**Calculated density, formation energy, mean nearest-neighbour distance and density of states near the Fermi level for crystals of space group P-62m**

Here are the density, formation energy, mean nearest-neighbour distance and density of states near the Fermi level I got for 15 crystals of space group P-62m. All values were calculated in the unnamed code with r2SCAN+rVV10.

\begin{tabular}{lrrrr}
\hline
crystal & density (g/cm³) & formation energy (eV/atom) & mean nearest-neighbour distance (Å) & DOS within 0.2 eV of the Fermi level (states/eV per atom) \\
\hline
TiIrSi & 10.35 & -1.042 & 2.4850 & 0.570 \\
ScPdSi & 6.13 & -1.029 & 2.5998 & 0.522 \\
TiPdSi & 6.89 & -0.852 & 2.5017 & 0.510 \\
TiCoSi & 5.91 & -0.758 & 2.3930 & 0.642 \\
ThIrPb & 15.02 & -0.740 & 2.9401 & 0.226 \\
TiPdGe & 8.16 & -0.732 & 2.5549 & 0.475 \\
TiRuGe & 8.28 & -0.692 & 2.5240 & 0.558 \\
NbPdSi & 8.39 & -0.664 & 2.5064 & 0.808 \\
Pt2Si & 16.06 & -0.646 & 2.4112 & 0.181 \\
Ni2Si & 7.57 & -0.540 & 2.3159 & 0.316 \\
ThNiPb & 12.33 & -0.402 & 2.8376 & 0.615 \\
ThCoPb & 12.75 & -0.253 & 2.8676 & 0.305 \\
Ti5Nb & 5.30 & 0.060 & 2.8911 & 1.353 \\
Ti5Ta & 6.71 & 0.061 & 2.8848 & 1.341 \\
Ti5V & 4.87 & 0.078 & 2.7946 & 1.361 \\
\hline
\end{tabular}

Crystals with a higher density mostly had a lower density of states near the Fermi level. NbPdSi and ScPdSi did not fit this. The density of NbPdSi was higher (8.39 g/cm³ against 6.13 g/cm³), but its density of states near the Fermi level was higher, 0.808 states/eV per atom against 0.522 states/eV per atom. I found a further exception in ThNiPb compared with Ni2Si. The density of ThNiPb was higher (12.33 g/cm³ vs. 7.57 g/cm³), but the density of states near the Fermi level of ThNiPb was higher (0.615 states/eV per atom vs. 0.316 states/eV per atom). Averaged over the 8 crystals that contain titanium, the density of states near the Fermi level was 0.851 states/eV per atom. For the others the mean was 0.425 states/eV per atom.